Crystals of space group C222: density, minimum direct gap, lattice parameter c and volume per atom

The table below lists 7 crystals of space group C222. For each crystal it gives the density, minimum direct gap, lattice parameter c and volume per atom. All values were calculated with r2SCAN+rVV10 in the unnamed code.

| crystal | density (g/cm³) | minimum direct gap (eV) | c (Å) | volume per atom (Å³) |
|---|---|---|---|---|
| ZrTi3O8 | 4.17 | 2.6 | 5.4198 | 12.1 |
| Ge2CO6 | 3.62 | 4.3 | 5.4805 | 12.9 |
| Si2GeO6 | 2.88 | 5.4 | 5.6437 | 14.4 |
| Si2SnO6 | 3.13 | 4.0 | 5.8511 | 16.0 |
| ZrSi2O6 | 2.65 | 5.7 | 5.9860 | 16.9 |
| TiGe2O6 | 3.05 | 4.8 | 6.0323 | 17.5 |
| Ge2SnO6 | 3.67 | 3.3 | 6.1151 | 18.1 |

If you list the crystals by volume per atom, they also stand in order of lattice parameter c. Every single crystal fits. The lattice parameter c is largest for Ge2SnO6. Its value is 6.1151 Å. The lattice parameter c is smallest for ZrTi3O8. Its value is 5.4198 Å.